## Calculated density of states near the Fermi level and work function for films that contain silicon

In this section we look at 9 films that contain silicon, whose density of states near the Fermi level and work function were calculated with RPBE in SIESTA and are given in the table below. The crystal structures used here had been relaxed beforehand with PBEsol.

```
crystal         crystal structure    film  DOS within 0.2 eV of the Fermi level (states/eV per atom)  work function (eV)
CoNi2Si6(001)                Immm  22.6 Å                                                      0.165               4.607
PdPtSiGe(001)              P2_1/m  12.2 Å                                                      0.335               4.276
CaSi2(11-20)                 R-3m   5.8 Å                                                      0.425               3.255
NiIrSi2(110)                 Pmm2   4.5 Å                                                      0.546               4.800
Ti2Si3Ge(100)                  C2   4.2 Å                                                      0.589               3.974
CoAuSiGe(100)              Pmn2_1   5.4 Å                                                      0.639               4.231
HfCoNiSi2(100)              I-4m2   5.5 Å                                                      0.978               4.236
TiSiGe(010)                  Fdd2   6.5 Å                                                      0.982               3.625
CoMoSi(110)          half-Heusler   3.9 Å                                                      1.136               4.293
```

Comparing the work function with the density of states near the Fermi level, we find no clear pattern connecting the two for these crystals. The 3 crystals that contain nickel have a mean work function of 4.548 eV, while the remaining ones average 3.942 eV.